**Crystals that contain indium compared by effective electron mass and effective hole mass**

Below are 10 crystals that contain indium with their effective electron mass and effective hole mass. The values come from PBEsol+D3(BJ) calculations in GPAW 26.7.0. Before these calculations, the structures were relaxed with PBEsol. The mean atomic mass needs no calculation beyond the formula itself. Whether each of these crystals can be made is not something such calculations reveal, and some are known only on paper.

| crystal | structure | electron mass (mₑ) | hole mass (mₑ) | mean atomic mass (u) |
|---|---|---|---|---|
| Al2InP3 | P3m1 | 0.341 | 0.3 | 43.62 |
| Li2GaInTe4 | I-4 | 0.208 | 0.4 | 88.60 |
| Ga5InAs3P3 | Cm | 0.080 | 0.2 | 65.09 |
| AlGaIn2S6 | P-6m2 | 0.089 | 0.8 | 51.87 |
| AlGa4InAs6 | Cm | 0.035 | 0.1 | 72.52 |
| Al2InSb3 | P3m1 | 0.051 | 0.1 | 89.01 |
| InAlN2 | P3m1 | 0.143 | 0.4 | 42.45 |
| Al2InAs3 | P3m1 | 0.065 | 0.2 | 65.59 |
| Al3GaIn2As3P3 | Cm | 0.102 | 0.2 | 58.17 |
| Al4In6SbAs8P | P1 | 0.038 | 0.1 | 77.45 |

At 0.341 mₑ, the effective electron mass of Al2InP3 is the largest in the table. That of AlGa4InAs6, 0.035 mₑ, is the smallest. Crystals with a larger effective hole mass mostly have a larger effective electron mass as well. Compare AlGaIn2S6 with Al2InP3: the effective hole mass is 0.8 mₑ and 0.3 mₑ respectively, so AlGaIn2S6 has the larger effective hole mass, yet its effective electron mass is smaller (0.089 mₑ against 0.341 mₑ).